**Electron affinity, minimum direct gap and ionisation energy for a set of films that contain aluminium**

The table lists the electron affinity, minimum direct gap and ionisation energy of 13 films that contain aluminium, calculated with PBEsol in SIESTA. All structures had been relaxed with PBE prior to these calculations.

| crystal | crystal structure | film | electron affinity (eV) | minimum direct gap (eV) | ionisation energy (eV) |
|---|---|---|---|---|---|
| Sc2AlN3(10-10) | – | 8 Å, Sc at the surface | 2.999 | 0.8 | 3.72 |
| AlIn2As2N(100) | Imm2 | 5.8 Å | 4.532 | 0.2 | 4.71 |
| Al2Ga3SbAs4(010) | Imm2 | 8.3 Å | 3.954 | 1.0 | 4.79 |
| Al3InSb2P2(010) | Cm | 10.6 Å | 4.236 | 0.9 | 5.03 |
| Al2Ga3SbN6(100) | – | 10 Å, Sb at the surface | 2.903 | 2.3 | 5.11 |
| AlGa2As3(11-20) | P3m1 | 6.1 Å | 4.799 | 0.6 | 5.14 |
| Al4Ga2As3P3(100) | – | 8 Å, P at the surface | 4.108 | 1.6 | 5.29 |
| AlIn4SbP4(010) | Cm | 4.2 Å | 3.579 | 1.8 | 5.34 |
| YAlO3(11-20) | R-3c | 8.0 Å | 2.474 | 3.9 | 6.35 |
| ScAl3O6(10-10) | P-3m1 | 5.4 Å | 3.527 | 3.0 | 6.55 |
| Al2Ga2SiO8(001) | C2/m | 22.5 Å | 5.086 | 1.6 | 6.68 |
| AlGaO3(100) | C2/m | 5.9 Å | 4.088 | 2.8 | 6.94 |
| AlGaWO6(100) | P-42_1m | 6.9 Å | 5.773 | 1.9 | 7.64 |

- The ionisation energy of AlGaWO6(100), 7.64 eV, is the maximum of the set. The minimum, 3.72 eV, belongs to Sc2AlN3(10-10).
- In most cases the minimum direct gap is larger where the ionisation energy is higher.
- AlGaWO6(100) deviates from this trend: its ionisation energy (7.64 eV) exceeds that of YAlO3(11-20) (6.35 eV), yet its minimum direct gap (1.9 eV) is smaller than that of YAlO3(11-20) (3.9 eV).
- A second exception is Al2Ga2SiO8(001) against Al2Ga3SbN6(100): the ionisation energy of Al2Ga2SiO8(001) is higher (6.68 eV against 5.11 eV), yet its minimum direct gap is smaller (1.6 eV against 2.3 eV).